### Results for gallium vacancies: outward shift of the neighbours and defect formation energy

Calculations with PBEsol in VASP were carried out for 17 gallium vacancies, and the resulting outward shift of the neighbours and defect formation energy are collected below.

<table>
<tr><th>crystal</th><th>crystal structure</th><th>defect</th><th>mean outward shift of neighbours (Å)</th><th>defect formation energy (eV)</th></tr>
<tr><td>MgScGaO4</td><td>Imma</td><td>Ga vacancy, cell of 27 atoms</td><td>0.284</td><td>8.9</td></tr>
<tr><td>Al2Ga5InN8</td><td>I-4m2</td><td>Ga vacancy (site 1 of 2), cell of 31 atoms</td><td>0.215</td><td>7.5</td></tr>
<tr><td>Al5GaN6</td><td>P3m1</td><td>Ga vacancy, cell of 47 atoms</td><td>0.183</td><td>7.6</td></tr>
<tr><td>GaAlN2</td><td>P3m1</td><td>Ga vacancy (site 2 of 2), cell of 31 atoms</td><td>0.177</td><td>7.4</td></tr>
<tr><td>AlGaO3</td><td>Cm</td><td>Ga vacancy (6-fold site), cell of 29 atoms</td><td>0.158</td><td>9.6</td></tr>
<tr><td>AlGaIn2O4</td><td>P-3m1</td><td>Ga vacancy, cell of 31 atoms</td><td>0.144</td><td>8.0</td></tr>
<tr><td>GaAl3N4</td><td>Cm</td><td>Ga vacancy, −2.25% biaxial strain in the (001) plane, cell of 31 atoms</td><td>0.136</td><td>7.6</td></tr>
<tr><td>Al2Ga2PN3</td><td>P3m1</td><td>Ga vacancy (4-fold site), cell of 31 atoms</td><td>0.132</td><td>4.8</td></tr>
<tr><td>AlGa3P2N2</td><td>P3m1</td><td>Ga vacancy (site 1 of 3), cell of 31 atoms</td><td>0.122</td><td>1.6</td></tr>
<tr><td>Ga2B3N5</td><td>Cm</td><td>Ga vacancy (site 2 of 2), cell of 29 atoms</td><td>0.010</td><td>4.9</td></tr>
<tr><td>Zr2GaBiTe2</td><td>P-4m2</td><td>Ga vacancy, cell of 23 atoms</td><td>−0.026</td><td>0.6</td></tr>
<tr><td>LaGa2</td><td>Cmmm</td><td>Ga vacancy, −2.4% biaxial strain in the (11-20) plane, cell of 23 atoms</td><td>−0.061</td><td>2.0</td></tr>
<tr><td>GaIn3As3P</td><td>R3m</td><td>Ga vacancy, cell of 31 atoms</td><td>−0.183</td><td>3.3</td></tr>
<tr><td>Ga3AsP2</td><td>I-4m2</td><td>Ga vacancy (next to 2 As and 2 P), cell of 29 atoms</td><td>−0.300</td><td>3.7</td></tr>
<tr><td>GaSb</td><td>wurtzite</td><td>Ga vacancy, cell of 35 atoms</td><td>−0.316</td><td>1.6</td></tr>
<tr><td>NbGaO4</td><td>Pmc2_1</td><td>Ga vacancy, cell of 23 atoms</td><td>−0.436</td><td>5.5</td></tr>
<tr><td>Ga6Sb3AsP2</td><td>P3m1</td><td>Ga vacancy (site 6 of 6), cell of 35 atoms</td><td>−0.486</td><td>2.1</td></tr>
</table>

A higher defect formation energy mostly goes with a larger outward shift of the neighbours. An exception is seen for the Ga vacancy in NbGaO4 and the Ga vacancy in AlGa3P2N2: the Ga vacancy in NbGaO4 has the higher defect formation energy of the two (5.5 eV against 1.6 eV), yet its outward shift of the neighbours is smaller (−0.436 Å against 0.122 Å). A further exception is found for the Ga vacancy in Ga6Sb3AsP2 and the Ga vacancy in Zr2GaBiTe2: the Ga vacancy in Ga6Sb3AsP2 has the higher defect formation energy (2.1 eV against 0.6 eV), yet its outward shift of the neighbours is smaller (−0.486 Å against −0.026 Å). The 4 crystals that contain oxygen have a mean defect formation energy of 8.0 eV, the others one of 4.2 eV. For the Ga vacancy in AlGaO3, a defect formation energy of 9.6 eV is obtained, the highest in the table. The lowest, 0.6 eV, is obtained for the Ga vacancy in Zr2GaBiTe2.

All defects are taken as neutral. Their energies refer to exchange of atoms with the pure elements.